Calculated elastic constant C11 and mean nearest-neighbour distance of crystals of two elements

We report the elastic constant C11 and mean nearest-neighbour distance of 12 crystals of two elements, calculated at the PBEsol level with VASP.

| crystal | structure | C11 (GPa) | mean nearest-neighbour distance (Å) |
|---|---|---|---|
| MnSe | rock salt | 134.64 | 2.617 |
| TaAg4 | I4/m | 186.72 | 2.816 |
| Li3Pb | Fm-3m | 37.01 | 2.862 |
| LiSc | CsCl type | 52.79 | 2.988 |
| AlCu | P4/nmm | 115.46 | 2.516 |
| Rb3Bi | Fm-3m | 13.46 | 3.860 |
| TaPt | P4/nmm | 314.69 | 2.685 |
| TaAg3 | Cu3Au type | 145.64 | 2.894 |
| RhO2 | rutile | 307.50 | 1.939 |
| TiS | WC type | 249.04 | 2.449 |
| FeRh | CsCl type | 294.49 | 2.567 |
| Na3Bi | P6_3/mmc | 36.79 | 3.161 |

The data show a tendency for elastic constant C11 to be lower where mean nearest-neighbour distance is larger. An exception is TaAg4, whose mean nearest-neighbour distance of 2.816 Å exceeds that of AlCu (2.516 Å), yet whose elastic constant C11 (186.72 GPa) is higher than that of AlCu (115.46 GPa). Despite similar mean nearest-neighbour distances, 2.617 Å for MnSe and 2.567 Å for FeRh, their elastic constants C11 differ clearly: 134.64 GPa against 294.49 GPa. Among all entries, Rb3Bi has the largest mean nearest-neighbour distance at 3.860 Å, while RhO2 has the smallest at 1.939 Å.